The numbers below are calculated, not measured. They give densities for 6 crystals that contain sodium, from PBE runs in VASP. I didn't calculate the mean atomic mass. It's taken from the formula of each crystal.

| crystal | density (g/cm³) | mean atomic mass (u) |
|---|---|---|
| NaF (zinc blende) | 2.081 | 21 |
| NaTi (R-3m) | 2.743 | 35 |
| NaCr (CsCl type) | 2.487 | 37 |
| Na4Bi (Im-3m) | 2.454 | 60 |
| NaPd (Cmcm) | 5.564 | 65 |
| NaTe2 (C2/m) | 4.544 | 93 |

Density and mean atomic mass tend to go together. Where the density is higher, the mean atomic mass is usually higher too. Compare NaTi with Na4Bi. NaTi has a higher density (2.743 g/cm³ against 2.454 g/cm³). Its mean atomic mass, though, is lower: 35 u against 60 u. Na4Bi comes out less dense than NaTi. Its atoms are heavier, but its volume per atom is larger: 40.7 Å³ against 21.4 Å³. That is the whole reason. NaF has the lowest density here, 2.081 g/cm³. At the other end is NaPd, with 5.564 g/cm³.